## Change in volume per atom, density of states near the Fermi level and distance to the site's neighbours in point defects in crystals that contain oxygen

Calculations with PBEsol, performed in Quantum ESPRESSO, provide the change in volume per atom, density of states near the Fermi level and distance to the site's neighbours of 9 point defects in crystals that contain oxygen, which are shown in the table.

| crystal | crystal structure | defect | change in volume (%) | DOS within 0.4 eV of the Fermi level (states/eV per atom) | mean distance to neighbours (Å) |
|---|---|---|---|---|---|
| Mg2ZnHgO4 | Pmmm | 25% Sb, +1% biaxial strain in the (100) plane | 5.7 | 0.1 | 2.39 |
| CdO | rock salt | 6.25% In | 0.5 | 0.0 | 2.22 |
| Ba2PdO3 | Immm | P-doped, cell of 30 atoms | 4.0 | 0.3 | 2.21 |
| BaTi2As2O | P4/mmm | F-doped, cell of 24 atoms | 1.2 | 0.6 | 2.10 |
| IrO2 | Pa-3 | F-doped, cell of 24 atoms | 1.0 | 0.6 | 2.08 |
| RuO2 | I4_1/amd | 25% Sb | 3.8 | 0.6 | 2.05 |
| MgCu2O3 | Pmmn | 8.33% N | -0.8 | 0.3 | 2.05 |
| CrO2 | P4_2/mnm | Fe-doped, cell of 24 atoms | -0.9 | 0.5 | 1.88 |
| CuO | zinc blende | 6.25% N | -0.5 | 1.0 | 1.82 |

Of all the entries, Fe-doped CrO2 shows the smallest change in volume per atom and Mg2ZnHgO4 with 25% Sb the largest, with values of -0.9 % and 5.7 % respectively. A larger change in volume per atom usually goes together with a larger distance to the site's neighbours in this table. The comparison of RuO2 with 25% Sb with CdO with 6.25% In runs against this pattern. Although RuO2 with 25% Sb has a larger change in volume per atom (3.8 % versus 0.5 %), its distance to the site's neighbours of 2.05 Å is smaller than that of CdO with 6.25% In (2.22 Å).